For 11 crystals with the rock-salt structure, the Poisson's ratio, Debye temperature, elastic constant C12 and lattice parameter a were calculated with MACE-MPA-0 in MACE and are given in the table.

| crystal | Poisson's ratio | elastic Debye temperature (K) | C12 (GPa) | a (Å) |
|---|---|---|---|---|
| GeO | 0.4033 | 372 | 134.2 | 4.7852 |
| VN | 0.3539 | 631 | 187.4 | 4.0697 |
| SnS | 0.3380 | 234 | 28.1 | 5.8590 |
| FeN | 0.2460 | 451 | 54.4 | 4.0872 |
| ScSb | 0.2456 | 306 | 23.4 | 5.8916 |
| EuTe | 0.2395 | 193 | 10.7 | 6.5259 |
| EuO | 0.2391 | 351 | 54.7 | 5.0834 |
| YP | 0.2275 | 439 | 32.5 | 5.6694 |
| EuSe | 0.2275 | 227 | 13.7 | 6.1224 |
| EuS | 0.2125 | 278 | 15.2 | 5.8573 |
| MgO | 0.1925 | 886 | 88.9 | 4.2565 |

Of all entries, MgO has the highest Debye temperature, at 886 K, and EuTe the lowest, at 193 K. Where the lattice parameter a is larger, the Debye temperature is mostly lower. Compare ScSb with SnS: lattice parameter a 5.8916 Å against 5.8590 Å, Debye temperature 306 K against 234 K. The lattice parameter a of ScSb is larger, yet its Debye temperature is higher.